We look at 20 films that contain titanium. Their mean nearest-neighbour distance and surface energy were calculated with MACE-MPA-0. The code was MACE 0.3.16.

```
crystal	crystal structure	film	mean nearest-neighbour distance (Å)	surface energy (J/m²)
Ti3Pb2O8(110)	C2/m	16.0 Å	1.976	0.436
ZrTiO4(100)	I-4m2	5.9 Å	1.920	0.624
TiSiO4(100)	Cmmm	15.6 Å	1.801	0.624
MgTiNi2Bi2(11-20)	R3m	4.3 Å	2.449	0.770
TiNbGe2(010)	Cmmm	7.0 Å	2.631	1.016
Ti2N2O(010)	Cc	5.1 Å	1.883	1.333
Ti2Ni(111)	antifluorite	6.8 Å	2.496	1.382
TiFeSb(110)	half-Heusler	8.3 Å	2.406	1.404
Ti2Pd3(001)	Cmcm	9.3 Å	2.623	1.425
TiSiGe(100)	Fdd2	6.1 Å	2.526	1.698
Ti2SiGe(100)	Pmn2_1	9.2 Å	2.502	1.727
Ti5Nb(010)	Cm	4.3 Å	2.646	1.796
TiSiC2(11-20)	P6_3mc	6.4 Å	1.862	1.841
ZrTiSi4(010)	Amm2	5.4 Å	2.499	1.976
HfTiN(010)	Cmmm	3.7 Å	2.086	2.226
Ti2NiPtSi2(010)	P2_1/m	5.6 Å	2.405	2.258
HfTiN2(001)	Pmmn	10.5 Å	2.168	2.271
TiMo3C2N2(11-20)	P-3m1	4.3 Å	2.038	2.297
TiVCN(11-20)	R3m	8.8 Å	2.004	2.439
TiMo5(100)	P2/m	5.5 Å	2.506	3.188
```

The mean nearest-neighbour distance ranges from 1.801 Å for TiSiO4(100) to 2.646 Å for Ti5Nb(010). Knowing the surface energy of a crystal here does not help to guess its mean nearest-neighbour distance.